Values of band gap and volume per atom for 14 crystals of space group P6_3mc. They were calculated in the unnamed code with PBE. The mean atomic mass is given for reference. It follows directly from the formula.

| crystal | band gap (eV) | volume per atom (Å³) | mean atomic mass (u) |
|---|---|---|---|
| TiAl2N3 | 0.0 | 11.24 | 24 |
| HfAl2N3 | 0.0 | 12.19 | 46 |
| ZrAl2N3 | 0.0 | 12.34 | 31 |
| NaFeN | 0.4 | 12.84 | 31 |
| Zn4SeO3 | 0.6 | 14.60 | 49 |
| TiClF | 1.1 | 18.28 | 34 |
| SiGeO4 | 4.0 | 19.24 | 27 |
| Ga3As2P | 0.5 | 22.72 | 65 |
| Ge2Sn | 0.0 | 23.73 | 88 |
| ZnBe2Te3 | 1.7 | 24.90 | 78 |
| Cd4SeS3 | 0.9 | 26.92 | 78 |
| Zn2BeTe3 | 1.6 | 27.20 | 87 |
| ZnCd2Se3 | 0.6 | 27.65 | 88 |
| CdHg2Te3 | 0.0 | 36.66 | 149 |

For volume per atom, the top value is 36.66 Å³, for CdHg2Te3. The bottom value is 11.24 Å³, for TiAl2N3. The mean atomic mass follows the volume per atom in most cases. A larger volume per atom tends to mean a higher mean atomic mass. Compare SiGeO4 with HfAl2N3. SiGeO4 has the larger volume per atom (19.24 Å³ against 12.19 Å³), but its mean atomic mass is lower (27 u against 46 u). A further case runs against the trend. Cd4SeS3 has a larger volume per atom than Ge2Sn (26.92 Å³ and 23.73 Å³). Even so, the mean atomic mass of Cd4SeS3 is lower than that of Ge2Sn (78 u and 88 u). The 3 crystals that contain cadmium have a mean volume per atom of 30.41 Å³. The others have a mean volume per atom of 18.12 Å³.

Band gaps from PBE are usually smaller than measured ones.